In this section we look at 14 crystals of space group R-3 that contain oxygen, whose elastic constant C11, elastic constant C33 and mean nearest-neighbour distance were calculated with MACE-MPA-0+D3(BJ) in MACE and are given in the table below.

```
crystal        C11 (GPa)  C33 (GPa)  mean nearest-neighbour distance (Å)
ScAl3O6           390.18     318.26                               1.8768
YAl3O6            367.46     309.37                               1.8965
ScAlO3            359.59     324.17                               1.9212
Sc2AlGaO6         349.57     191.37                               1.9394
ScGa3O6           331.06     236.30                               1.9522
La2AlGaO6         320.24     346.67                               2.0227
LaMg2TaO6         272.14     250.64                               2.0506
Y2AlGaO6          271.77     321.97                               1.9724
Li2NbSbO6         265.40     240.72                               1.9720
Mg3SeO6           254.25     232.71                               1.8855
La2TiPbO6         232.65     121.32                               2.1090
CaPbO3            207.75     134.04                               2.1845
LaTaPb2O6         159.52     179.34                               2.1662
Ba6Na2BiAsO12     137.53     138.25                               2.2255
```

We can see a general tendency here: where the elastic constant C11 is higher, the mean nearest-neighbour distance is mostly smaller. ScGa3O6 is one case that doesn't fit. Its elastic constant C11 of 331.06 GPa is higher than the 254.25 GPa of Mg3SeO6. Its mean nearest-neighbour distance of 1.9522 Å is larger than the 1.8855 Å of Mg3SeO6. Another case of this kind is La2AlGaO6 set beside Li2NbSbO6: the elastic constant C11 of La2AlGaO6 is higher (320.24 GPa versus 265.40 GPa), whereas its mean nearest-neighbour distance is larger, 2.0227 Å against 1.9720 Å for Li2NbSbO6. In the table, Ba6Na2BiAsO12 has the largest mean nearest-neighbour distance and ScAl3O6 the smallest, with values of 2.2255 Å and 1.8768 Å respectively. Along Sc2AlGaO6 1.9394 Å, Y2AlGaO6 1.9724 Å, La2AlGaO6 2.0227 Å, where only one element changes and it descends its group, the mean nearest-neighbour distance increases at every step.